Calculated band gaps for crystals of space group P-4m2

Calculated band gaps are given for 14 crystals of space group P-4m2. The calculations were done with PBE+D3(BJ) in GPAW. Unlike the other columns, the mean atomic mass is taken from the formula. No calculation is needed for it.

| crystal | band gap (eV) | mean atomic mass (u) |
|---|---|---|
| CuBiTe2 | 0.000 | 131.9 |
| Ga2BiAs | 0.000 | 105.8 |
| CuAuBr2 | 0.290 | 105.1 |
| MgHgBr4 | 2.059 | 90.8 |
| CdBr2 | 2.403 | 90.7 |
| CuAgBr2 | 0.721 | 82.8 |
| HfSO | 1.724 | 75.5 |
| SiGe2Sn | 0.000 | 73.0 |
| CdCl2 | 2.962 | 61.1 |
| SnSO | 0.703 | 55.6 |
| ZrSO | 1.380 | 46.4 |
| B2SbP | 0.564 | 43.6 |
| InCuH2O2 | 0.000 | 35.4 |
| TiSO | 0.947 | 32.0 |

Consider TiSO 0.947 eV, ZrSO 1.380 eV, HfSO 1.724 eV. One element is replaced by the next one down its group. The band gap rises every time. For these crystals, the band gap cannot be told from the mean atomic mass. No clear relation is found. The crystals that contain copper number 4. A mean band gap of 0.253 eV is found for them, against 1.274 eV for the rest.